### Maximum zone-centre phonon frequency without LO shift, volume per atom and density of crystals of space group Cmm2

The values in the following table are the maximum zone-centre phonon frequency without LO shift, volume per atom and density of 11 crystals of space group Cmm2. I obtained them from GFN1-xTB calculations carried out in tblite.

| crystal | max. phonon at Γ, no LO shift (cm⁻¹) | volume per atom (Å³) | density (g/cm³) |
|---|---|---|---|
| B7SbN8 | 1477.6 | 8.7 | 3.7 |
| B2PN | 1183.5 | 12.7 | 2.2 |
| Si3Ge2SnC2 | 750.4 | 16.3 | 4.7 |
| Si3Ge2PbC2 | 728.9 | 17.3 | 5.5 |
| Si5GeSn2 | 466.9 | 23.6 | 4.0 |
| Si5Sn3 | 461.6 | 24.5 | 4.2 |
| Si7Ge | 461.2 | 23.4 | 2.4 |
| Si4GeSn3 | 460.8 | 25.7 | 4.4 |
| Si5Sn2Pb | 437.6 | 25.6 | 4.7 |
| Si5Ge3 | 435.0 | 22.8 | 3.3 |
| In4As3P | 332.4 | 27.7 | 5.4 |

- A higher maximum zone-centre phonon frequency without LO shift mostly goes with a smaller volume per atom in this table.
- Si5Sn3 has a higher maximum zone-centre phonon frequency without LO shift than Si5Ge3 (461.6 cm⁻¹ against 435.0 cm⁻¹), yet its volume per atom is larger: 24.5 Å³ against 22.8 Å³.
- The maximum zone-centre phonon frequency without LO shift ranges from 332.4 cm⁻¹ for In4As3P to 1477.6 cm⁻¹ for B7SbN8.